The table lists the band gaps of 10 crystals of space group P-4m2, calculated with LDA in GPAW. All calculations use structures relaxed beforehand with PBE+D3(BJ). The calculations do not produce the mean atomic mass. It comes directly from the chemical formula.

```
crystal  mean atomic mass (u)  band gap (eV)
LiAlS2                  24.51           2.26
HfSO                    75.52           1.63
ZrSO                    46.43           1.36
SiSnS4                  45.84           1.00
TiSO                    31.98           0.83
TiSiS4                  34.03           0.61
CuSbTe2                110.13           0.00
YCuTe2                 101.91           0.00
CuBiTe2                131.93           0.00
InCuTe2                108.39           0.00
```

Replacing one element by the next heavier one in its group raises the band gap at each step: TiSO 0.83 eV, ZrSO 1.36 eV, HfSO 1.63 eV. Ranking the crystals by mean atomic mass and by band gap gives broadly opposite orders, with a higher mean atomic mass usually meaning a smaller band gap. HfSO departs from this tendency: its mean atomic mass is higher than that of TiSO (75.52 u against 31.98 u), yet its band gap is larger (1.63 eV against 0.83 eV). Averaged over the 6 crystals that contain sulfur, the band gap is 1.28 eV, compared with 0.00 eV for the rest.